The table lists the defect formation energy, outward shift of the neighbours and maximum shift of a host atom of 13 point defects in crystals that contain germanium, calculated with PET-OMat-S in UPET 0.3.1.

```
crystal     crystal structure                                                                 defect  defect formation energy (eV)  mean outward shift of neighbours (Å)  max. shift of a host atom (Å)
GeC                     P-6m2                                     C-on-Ge antisite, cell of 36 atoms                          1.27                                −0.287                            0.3
Si3Ge2                     Cm                             Si vacancy (site 3 of 6), cell of 29 atoms                          3.30                                −0.280                            0.4
Si9Ge5                    R3m                             Si vacancy (site 5 of 9), cell of 41 atoms                          2.66                                −0.250                            0.3
ZnGeP2                  I-42d                                           Zn vacancy, cell of 31 atoms                          2.75                                −0.213                            0.2
Ta3Si5Ge                   C2                            Ta vacancy (10-fold site), cell of 26 atoms                          3.25                                −0.053                            0.1
GeSb2Te4                    –                      Sb vacancy (site 2 of 2), sheet, cell of 27 atoms                          0.95                                −0.052                            0.3
W3Si4Ge2               I4/mmm                                           Ge vacancy, cell of 35 atoms                          1.51                                −0.044                            0.2
Ta3SiGe5                   C2                   Ta vacancy (next to 9 Ge and 1 Si), cell of 26 atoms                          2.44                                −0.044                            0.2
Ti2SiGe                  P2/m  Si vacancy, +1.5% biaxial strain in the (001) plane, cell of 23 atoms                          2.00                                −0.011                            0.1
WMo3Si4Ge4               P4mm             W-on-Mo antisite (next to 5 Ge and 5 Si), cell of 24 atoms                          0.52                                 0.002                            0.0
Si14GeSn                P-42m                      Ge-on-Si antisite (site 4 of 5), cell of 32 atoms                          0.03                                 0.039                            0.0
SiGe                    P-6m2                                    Ge-on-Si antisite, cell of 36 atoms                         −0.06                                 0.043                            0.0
Si5Ge2C3                 Imm2                      Ge-on-Si antisite (site 3 of 3), cell of 30 atoms                          0.60                                 0.065                            0.1
```

The defect formation energy ranges from −0.06 eV for the Ge-on-Si antisite in SiGe to 3.30 eV for the Si vacancy in Si3Ge2. Crystals with a higher defect formation energy mostly have a smaller outward shift of the neighbours. Compare the Ta vacancy in Ta3Si5Ge and the C-on-Ge antisite in GeC: the Ta vacancy in Ta3Si5Ge has the higher defect formation energy (3.25 eV, 1.27 eV), but the larger outward shift of the neighbours (−0.053 Å, −0.287 Å). All defects are neutral. Their energies refer to atoms exchanged with the pure elements.